**Bismuth-doped crystals compared by distance to the site's neighbours and change in volume per atom**

The following table brings together 13 bismuth-doped crystals, with distance to the site's neighbours and change in volume per atom for each, as calculated with r2SCAN+D3(BJ)-ATM in the unnamed program.

```
crystal     crystal structure                                                                defect  mean distance to neighbours (Å)  change in volume (%)
AlCd2AgTe4               Pmm2                                            Bi-doped, cell of 32 atoms                           2.7671                 0.037
HgTe              zinc blende                                            Bi-doped, cell of 32 atoms                           2.8014                 0.224
CaCu2O3                  Pmmn                                            Bi-doped, cell of 48 atoms                           2.2374                 2.663
ZrSn2SeS5                P3m1                                            Bi-doped, cell of 36 atoms                           3.0221                 0.982
ZrTiS4                  P-3m1                                            Bi-doped, cell of 24 atoms                           2.6638                 3.999
Ca3SiO                   Imma                                            Bi-doped, cell of 40 atoms                           3.3993                 0.809
HfS2                CdI2 type                                            Bi-doped, cell of 27 atoms                           2.7124                 0.992
Re3SnTe4S4                R3m                                            Bi-doped, cell of 48 atoms                           2.8914                 0.591
SiC                    P6_3mc                                            Bi-doped, cell of 48 atoms                           2.1363                 2.725
SnSeS                   P-3m1  Bi-doped, −0.8% biaxial strain in the (0001) plane, cell of 24 atoms                           3.0128                 1.898
Sr3Ti2O7               I4/mmm                                            Bi-doped, cell of 48 atoms                           2.1441                 3.378
InAg2BSe4                 I-4                                            Bi-doped, cell of 32 atoms                           2.3692                 1.475
Ca3SnO                  Pm-3m                                            Bi-doped, cell of 40 atoms                           3.4331                 0.026
```

The change in volume per atom and the distance to the site's neighbours tend to pull in opposite directions: where the change in volume per atom is larger, the distance to the site's neighbours is usually smaller. The trend does not always hold. Bi-doped ZrSn2SeS5 has a larger change in volume per atom than Bi-doped AlCd2AgTe4 (0.982 % against 0.037 %), yet its distance to the site's neighbours is larger: 3.0221 Å compared with 2.7671 Å. A second exception involves Bi-doped ZrTiS4 and Bi-doped CaCu2O3: Bi-doped ZrTiS4 has the larger change in volume per atom, 3.999 % against 2.663 %, yet its distance to the site's neighbours is larger, at 2.6638 Å compared with 2.2374 Å for Bi-doped CaCu2O3. The 3 crystals in the table that contain tellurium have a mean change in volume per atom of 0.284 %, compared with 1.895 % for the rest. The largest change in volume per atom in the table belongs to Bi-doped ZrTiS4, at 3.999 %, while Bi-doped Ca3SnO sits at the other end with 0.026 %.